# Effective electron mass and band gap for a set of crystals of space group Cm

Calculated effective electron mass and band gap are given for 8 crystals of space group Cm, using LDA as implemented in CP2K 2026.2. The structures used here come from relaxations with rev-vdW-DF2. No calculation enters the mean atomic mass, which is fixed by the formula.

```
crystal   mean atomic mass (u)  electron mass (mₑ)  band gap (eV)
Ge7SnSe8                  78.7                0.22          0.583
GaB5P2N4                  20.1                0.88          0.780
GeSn3O4                   61.6                0.32          1.271
GeSnO2                    55.8                0.33          1.490
AlB4PN4                   15.7                0.48          0.559
Mg3GeO4                   26.2                0.42          1.929
AlB5P2N4                  16.6                0.97          0.607
GePbO2                    78.0                0.37          1.382
```

The data show a tendency for mean atomic mass to be lower where effective electron mass is larger. Compared with AlB4PN4, GaB5P2N4 has a larger effective electron mass (0.88 mₑ versus 0.48 mₑ) and yet a higher mean atomic mass (20.1 u versus 15.7 u).